## Results for crystals that contain antimony, formation energy, mean nearest-neighbour distance and density

Here are formation energy, mean nearest-neighbour distance and density for 10 crystals that contain antimony. Every value was calculated with r2SCAN, using VASP.

| crystal | formation energy (eV/atom) | mean nearest-neighbour distance (Å) | density (g/cm³) |
|---|---|---|---|
| SiSbAsO7 (P6_3) | −1.6907 | 1.74 | 4.06 |
| Al5BSb6 (P3m1) | −0.0448 | 2.58 | 4.37 |
| SrSbP (P4/nmm) | −0.8186 | 2.66 | 4.58 |
| MgSnSb2 (R3m) | −0.1607 | 2.79 | 4.61 |
| AlSb2As3 (I-4m2) | 0.0669 | 2.61 | 4.83 |
| Ga2In3Sb5 (Cm) | −0.2260 | 2.73 | 5.57 |
| MgCuSb (P6_3/mmc) | −0.1480 | 2.71 | 5.69 |
| In8CdHgSb8Se2 (Cm) | −0.2832 | 2.77 | 5.73 |
| Ga4BiSb3 (P-43m) | −0.1752 | 2.67 | 5.98 |
| Ga5Sb4P (P4/mmm) | 0.2916 | 2.94 | 6.63 |

By and large, the density is higher for crystals whose mean nearest-neighbour distance is larger. An exception shows up with MgSnSb2, whose mean nearest-neighbour distance of 2.79 Å is larger than that of Ga4BiSb3 (2.67 Å). Its density, 4.61 g/cm³, is nonetheless lower than the 5.98 g/cm³ of Ga4BiSb3. The mean nearest-neighbour distance of MgSnSb2 (2.79 Å) is close to that of In8CdHgSb8Se2 (2.77 Å). Their density, however, is 4.61 g/cm³ and 5.73 g/cm³ respectively. Of all entries, Ga5Sb4P shows the largest mean nearest-neighbour distance, 2.94 Å, and SiSbAsO7 the smallest, 1.74 Å.